Surface energy, net spin moment per atom and mean nearest-neighbour distance across films with (110) faces that contain silicon

Calculations with PBE in the unnamed code gave the surface energy, net spin moment per atom and mean nearest-neighbour distance listed here. The table holds 6 films with (110) faces that contain silicon.

```
crystal        crystal structure   film  surface energy (J/m²)  net moment per atom (μB)  mean nearest-neighbour distance (Å)
GdScSi2(110)                Amm2  8.4 Å                   1.10                       1.8                               2.6221
MnAlNiSi(110)              F-43m  4.0 Å                   1.24                       0.8                               2.4226
Fe3Si(110)                 Fm-3m  7.9 Å                   2.25                       1.5                               2.4119
NiMoSi(110)         half-Heusler  7.9 Å                   1.71                       0.2                               2.3831
CrCo2Si(110)             Heusler  4.0 Å                   2.15                       0.6                               2.3680
CoSi(110)              CsCl type  9.8 Å                   0.87                       0.2                               2.3500
```

- GdScSi2(110) has the largest mean nearest-neighbour distance, at 2.6221 Å. CoSi(110) has the smallest, at 2.3500 Å.
- Crystals with a larger mean nearest-neighbour distance mostly have a larger net spin moment per atom as well.
- The tendency does not hold for MnAlNiSi(110) and Fe3Si(110). The mean nearest-neighbour distance is 2.4226 Å for MnAlNiSi(110) and 2.4119 Å for Fe3Si(110). The net spin moment per atom is 0.8 μB for MnAlNiSi(110) and 1.5 μB for Fe3Si(110), so smaller for MnAlNiSi(110).